Listed below are 10 crystals of the CsCl type with their lattice parameter a, density of states near the Fermi level and density, as calculated with r2SCAN in VASP.

| crystal | a (Å) | DOS within 0.2 eV of the Fermi level (states/eV per atom) | density (g/cm³) |
|---|---|---|---|
| PtIr | 3.12 | 1.451 | 21.269 |
| GaPt | 3.10 | 0.362 | 14.777 |
| LiMg | 3.41 | 0.384 | 1.305 |
| GaAg | 3.27 | 0.349 | 8.472 |
| CdPd | 3.25 | 0.388 | 10.628 |
| YBi | 3.88 | 0.797 | 8.439 |
| TaCo | 3.07 | 0.306 | 13.737 |
| YAs | 3.57 | 0.382 | 5.966 |
| YSb | 3.80 | 0.584 | 6.361 |
| InF | 3.30 | 0.036 | 6.155 |

The table showed a tendency for crystals of larger lattice parameter a to have a lower density. An exception was YBi: its lattice parameter a of 3.88 Å was larger than the 3.41 Å of LiMg, yet its density, 8.439 g/cm³, was higher than that of LiMg, 1.305 g/cm³. The lattice parameter a ranged from 3.07 Å for TaCo to 3.88 Å for YBi. A mean lattice parameter a of 3.75 Å was found for the 3 crystals that contain yttrium, compared with 3.22 Å for the remainder.